Ionisation energy, electron affinity and band gap for a set of films that contain silicon

For 7 films that contain silicon, the table gives ionisation energy, electron affinity and band gap as calculated with rev-vdW-DF2 in CP2K 2026.2. Relaxation of the structures was done separately, with r2SCAN.

| crystal | crystal structure | film | ionisation energy (eV) | electron affinity (eV) | band gap (eV) |
|---|---|---|---|---|---|
| BaMgSi(100) | P4/nmm | 4.6 Å | 2.26 | 2.0 | 0.3 |
| Si3Ge2C(11-20) | P3m1 | 3.6 Å | 5.01 | 4.4 | 0.6 |
| Ag2HgSiTe4(100) | I-42m | 6.3 Å | 5.11 | 4.1 | 1.0 |
| Si2GeC(110) | I-42d | 3.5 Å | 5.12 | 4.4 | 0.7 |
| MgSiN2(010) | Pna2_1 | 12.9 Å | 5.73 | 2.8 | 3.0 |
| SiO2(110) | C222_1 | 13.0 Å | 6.49 | 4.8 | 1.7 |
| Y2Si2O7(010) | P2_1/c | 10.8 Å | 6.61 | 2.6 | 4.0 |

The largest electron affinity in the table belongs to SiO2(110), 4.8 eV, the smallest to BaMgSi(100), 2.0 eV. No clear link between electron affinity and ionisation energy appears in these data.